# Band gaps across a set of crystals that contain fluorine

Using VASP 6.6.1 at the r2SCAN+D3(BJ) level, we computed the band gaps of 14 crystals that contain fluorine. The table collects these results. Each crystal structure was first relaxed with PBEsol, and the calculations started from these geometries. The mean atomic mass in the table is not a result of the calculations. It follows from the formula alone.

| crystal | structure | mean atomic mass (u) | band gap (eV) |
|---|---|---|---|
| Li2NF | P-6m2 | 12 | 0.00 |
| Cs2CuAsF6 | P4/mmm | 52 | 0.00 |
| Ag2F | CdI2 type | 78 | 0.00 |
| K2CuBiF6 | P4/mmm | 46 | 0.00 |
| Cs2CuSbF6 | P4/mmm | 57 | 0.16 |
| Sn2IF3 | Cmcm | 70 | 2.64 |
| KCd2BO3F2 | R32 | 40 | 2.65 |
| LaAgF4 | P-6m2 | 54 | 3.14 |
| BiF3 | Fm-3m | 66 | 4.84 |
| KMg2BO3F2 | R32 | 21 | 5.02 |
| SbF3 | Pnma | 45 | 5.36 |
| KLaF4 | P-6m2 | 42 | 5.43 |
| BiF3 | Pnma | 66 | 5.71 |
| Sr2CaF6 | Immm | 37 | 7.72 |

Among the crystals that contain copper, 3 in number, the band gap averages 0.05 eV. The other crystals average 3.86 eV. Knowing the mean atomic mass of a crystal here tells us little about its band gap. A calculation like this cannot show that a crystal can be made, and some of the crystals listed have so far existed only on paper.